Calculations with PET-OMat-S in UPET provide the density, volume per atom and formation energy of the 14 crystals of four elements shown in the table below. Of the quantities listed, only the mean atomic mass is independent of the calculations, since it is fixed by the formula.

```
crystal,structure,density (g/cm³),volume per atom (Å³),formation energy (eV/atom),mean atomic mass (u)
Ta3VCr2C6,P3,9.9,10.73,0.0448,64.15
Co3IrSi3Ge,R3,9.1,12.01,-0.4828,65.74
Y2Sc3In3N8,Pmm2,6.2,12.92,-1.0421,48.07
Sc4GaInN6,Cm,4.6,13.54,-1.2304,37.37
ZnNiAuPd,F-43m,12.4,14.36,-0.2050,106.87
GaPt12GeSn2,I4/mmm,17.6,16.08,-0.3612,170.05
AlGa3As2N2,Fmm2,5.1,16.86,-0.2474,51.75
ZrHf2NbSi4,Pmmm,7.8,17.38,-0.4474,81.68
Mg2CdCu3P4,P-42m,4.3,18.41,-0.0820,47.56
In2Cu3PdSn2,Pm,8.3,19.21,-0.0404,95.51
LiScTeS,Pmm2,3.9,22.72,-1.3230,52.89
Al3GaAs3P,Pm,3.7,22.88,-0.4744,50.80
Mg3Hg3SeS5,P3m1,4.9,25.58,-0.7544,76.16
CsRbSn2I6,P4/mmm,4.1,49.69,-1.0433,121.72
```

Crystals with a larger volume per atom tend, on the whole, to have a lower density. One departure concerns In2Cu3PdSn2 and Sc4GaInN6. With a volume per atom of 19.21 Å³, In2Cu3PdSn2 exceeds Sc4GaInN6 (13.54 Å³), while its density, at 8.3 g/cm³, is higher than that of Sc4GaInN6, at 4.6 g/cm³.

The greater density of In2Cu3PdSn2 relative to Sc4GaInN6, despite its larger volume per atom, follows from its mean atomic mass of 95.51 u, compared with 37.37 u. Density being mean atomic mass over volume per atom, no further explanation is required. The comparison of GaPt12GeSn2 with Co3IrSi3Ge likewise departs from the trend. Here GaPt12GeSn2 exhibits the larger volume per atom (16.08 Å³ versus 12.01 Å³), yet its density of 17.6 g/cm³ is higher than the 9.1 g/cm³ found for Co3IrSi3Ge. The atoms of GaPt12GeSn2 are heavier on average than those of Co3IrSi3Ge, at 170.05 u compared with 65.74 u. Because density equals the mean atomic mass divided by the volume per atom, this is sufficient to make GaPt12GeSn2 the denser of the two, even though its volume per atom is larger. The mean volume per atom is 28.33 Å³ among the 3 crystals that contain tin and 17.04 Å³ among those that do not. At the extremes of the table are CsRbSn2I6, whose volume per atom of 49.69 Å³ is the largest volume per atom listed, and Ta3VCr2C6, whose volume per atom of 10.73 Å³ is the smallest volume per atom.